### Calculated minimum direct gaps of crystals of four elements

Calculations with PBE+D3 in PySCF were made for 8 crystals of four elements, and the minimum direct gaps obtained from them are listed below. The calculations started from structures that had already been relaxed with PBE+D3(BJ). The mean atomic mass was derived from the formula of each crystal rather than from the calculations.

\begin{tabular}{lrrr}
\hline
crystal & structure & minimum direct gap (eV) & mean atomic mass (u) \\
\hline
Al2Se2BrCl & Pmm2 & 1.461 & 54.54 \\
Al4Te2SeS & P3m1 & 1.265 & 59.27 \\
Ga2In2SeS3 & P3m1 & 0.796 & 68.03 \\
AuSbAsBr & R3m & 0.937 & 118.39 \\
CdHgI2Br2 & P-4m2 & 1.188 & 121.10 \\
BiSb3Te4Se2 & Pm & 0.216 & 124.26 \\
AuBiAsBr & R3m & 0.900 & 140.19 \\
Bi3SbTe5Se & Pm & 0.199 & 146.57 \\
\hline
\end{tabular}

The minimum direct gap ranged from 0.199 eV for Bi3SbTe5Se to 1.461 eV for Al2Se2BrCl. In most cases, a crystal with a larger minimum direct gap than another had a lower mean atomic mass.

An exception was found in CdHgI2Br2 and Ga2In2SeS3. Although the minimum direct gap was larger for CdHgI2Br2 (1.188 eV) than for Ga2In2SeS3 (0.796 eV), the mean atomic mass of CdHgI2Br2 was higher: 121.10 u against 68.03 u. The mean minimum direct gap was 0.438 eV for the 3 crystals that contain bismuth and 1.129 eV for the others.